## Computed bulk modulus, basal-plane Drude plasma energy, basal-plane product of resistivity and mean free path and density of states near the Fermi level of crystals of space group I4/mmm

This table lists the bulk modulus, basal-plane Drude plasma energy, basal-plane product of resistivity and mean free path and density of states near the Fermi level of 8 crystals of space group I4/mmm. All values were calculated with PBE in VASP.

| crystal | bulk modulus (GPa) | basal-plane Drude plasma energy (eV) | basal-plane product of resistivity and mean free path (×10⁻¹⁶ Ω m²) | DOS within 0.2 eV of the Fermi level (states/eV per atom) |
|---|---|---|---|---|
| Hf2TaC3 | 268.3 | 5.42 | 13.60 | 0.22 |
| Zr2HfN3 | 255.4 | 8.13 | 7.09 | 0.32 |
| NbMo2 | 230.3 | 7.45 | 7.90 | 0.49 |
| Pt2Si | 205.2 | 5.90 | 17.65 | 0.25 |
| TaAs2 | 143.3 | 8.25 | 7.49 | 0.46 |
| Hf2Zn | 110.4 | 4.62 | 10.56 | 0.74 |
| LuPd2 | 110.2 | 4.27 | 14.13 | 0.59 |
| Zr2Zn | 97.8 | 4.46 | 9.33 | 1.09 |

The bulk modulus spans a range from 97.8 GPa for Zr2Zn to 268.3 GPa for Hf2TaC3. Crystals with a higher bulk modulus tend to have a lower density of states near the Fermi level. Zr2HfN3 and Pt2Si break the pattern. Zr2HfN3 has the higher bulk modulus, at 255.4 GPa against 205.2 GPa. Its density of states near the Fermi level, 0.32 states/eV per atom, is higher than the 0.25 states/eV per atom of Pt2Si.